Calculated minimum direct gap and ionisation energy for films with (110) faces

We calculated the minimum direct gap and ionisation energy of 9 films with (110) faces with r2SCAN, using VASP. The results are summarized in the table.

```
crystal        crystal structure                    film  minimum direct gap (eV)  ionisation energy (eV)
Al3As2N(110)                   –  12 Å, N at the surface                     0.25                    4.72
TiCoBi(110)         half-Heusler                   4.2 Å                     0.53                    4.20
AlSb(110)            zinc blende                   6.5 Å                     0.68                    5.16
CdGeAs2(110)               I-42d                   6.3 Å                     0.70                    5.35
SnSe(110)              rock salt                  12.6 Å                     0.80                    4.53
ZnO(110)             zinc blende                   8.0 Å                     1.61                    6.07
LiInO2(110)             I4_1/amd                   9.2 Å                     2.11                    5.64
NaLiSiH6(110)              F-43m                   5.0 Å                     2.88                    5.19
LiGe2N3(110)              Cmc2_1                   9.6 Å                     2.94                    5.87
```

On the whole, the ionisation energy and the minimum direct gap rise together: a higher ionisation energy mostly goes with a larger minimum direct gap. Compare AlSb(110) with SnSe(110): the ionisation energy is 5.16 eV for AlSb(110) and 4.53 eV for SnSe(110), so AlSb(110) has the higher ionisation energy. Its minimum direct gap, however, is smaller, 0.68 eV against 0.80 eV. Of all entries, Al3As2N(110) shows the smallest minimum direct gap, 0.25 eV, while LiGe2N3(110) shows the largest, 2.94 eV.